The table lists the mean nearest-neighbour distance and surface energy of 13 films that contain aluminium, calculated with PET-OMAD-S in UPET.

| crystal | crystal structure | film | mean nearest-neighbour distance (Å) | surface energy (J/m²) |
|---|---|---|---|---|
| NbAlRu2(110) | Heusler | 8.7 Å | 2.59 | 2.7 |
| AlW2(001) | Fmmm | 13.1 Å | 2.66 | 3.9 |
| TaAlCo2(110) | P4/mmm | 7.9 Å | 2.48 | 2.5 |
| Al2Ga3Sb4As(010) | Cm | 8.6 Å | 2.57 | 0.5 |
| AlGa2As3(100) | Imm2 | 6.0 Å | 2.44 | 0.7 |
| ScAlN2(010) | C2/m | 6.0 Å | 1.94 | 2.7 |
| AlAs(110) | zinc blende | 6.1 Å | 2.45 | 0.8 |
| TiAl(101) | P4/mmm | 13.9 Å | 2.75 | 1.8 |
| VAl(11-20) | WC type | 5.5 Å | 2.50 | 2.0 |
| Al2Ga3SbAs4(010) | Imm2 | 8.3 Å | 2.46 | 0.6 |
| Al5Cd(001) | P2/m | 14.4 Å | 2.86 | 0.9 |
| Al2GaP3(100) | I-4m2 | 7.8 Å | 2.33 | 1.0 |
| AlGa2In2As5(100) | Imm2 | 8.2 Å | 2.49 | 0.6 |

Of all entries, the surface energy is highest for AlW2(001), at 3.9 J/m², and lowest for Al2Ga3Sb4As(010), at 0.5 J/m². The surface energy does not follow the mean nearest-neighbour distance in any clear way. Averaged over the 5 crystals that contain arsenic, the surface energy is 0.6 J/m², against 2.2 J/m² for the rest.